### Results for films that contain aluminium: band gap and mean nearest-neighbour distance

I have now computed band gap and mean nearest-neighbour distance for 11 films that contain aluminium with PBEsol, running Quantum ESPRESSO, and the results are collected in the following table.

<table>
<tr><th>crystal</th><th>crystal structure</th><th>film</th><th>band gap (eV)</th><th>mean nearest-neighbour distance (Å)</th></tr>
<tr><td>TaAlRu2(110)</td><td>Heusler</td><td>4.3 Å</td><td>0.0</td><td>2.52</td></tr>
<tr><td>Al2In3(001)</td><td>–</td><td>11 Å, Al at the surface</td><td>0.0</td><td>3.12</td></tr>
<tr><td>Al3InN4(010)</td><td>Cm</td><td>8.0 Å</td><td>1.6</td><td>1.88</td></tr>
<tr><td>AlRu(110)</td><td>CsCl type</td><td>12.6 Å</td><td>0.0</td><td>2.57</td></tr>
<tr><td>AlAs(11-20)</td><td>wurtzite</td><td>4.0 Å</td><td>2.0</td><td>2.40</td></tr>
<tr><td>Al2Cu(100)</td><td>I4/mcm</td><td>12.0 Å</td><td>0.0</td><td>2.49</td></tr>
<tr><td>YAlO3(11-20)</td><td>R-3c</td><td>7.9 Å</td><td>4.0</td><td>1.93</td></tr>
<tr><td>NbAl3(100)</td><td>–</td><td>8 Å, Al at the surface</td><td>0.0</td><td>2.68</td></tr>
<tr><td>AlBN2(010)</td><td>Cm</td><td>6.8 Å</td><td>1.9</td><td>1.56</td></tr>
<tr><td>Al2Fe3Si3(010)</td><td>P-1</td><td>11.8 Å</td><td>0.0</td><td>2.28</td></tr>
<tr><td>AlGaIn2P4(010)</td><td>Cm</td><td>8.0 Å</td><td>1.7</td><td>2.38</td></tr>
</table>

Of the crystals in the table, Al2In3(001) has the largest mean nearest-neighbour distance (3.12 Å) and AlBN2(010) the smallest mean nearest-neighbour distance (1.56 Å). On the whole, a smaller mean nearest-neighbour distance is mostly found in the crystals whose band gap is larger. I note an exception in AlAs(11-20) compared with Al3InN4(010): its band gap is larger (2.0 eV versus 1.6 eV), while its mean nearest-neighbour distance is larger (2.40 Å versus 1.88 Å). YAlO3(11-20) and AlBN2(010) break the tendency as well. In my results YAlO3(11-20) has the larger band gap, 4.0 eV against 1.9 eV for AlBN2(010), while its mean nearest-neighbour distance of 1.93 Å is larger than the 1.56 Å I obtained for AlBN2(010).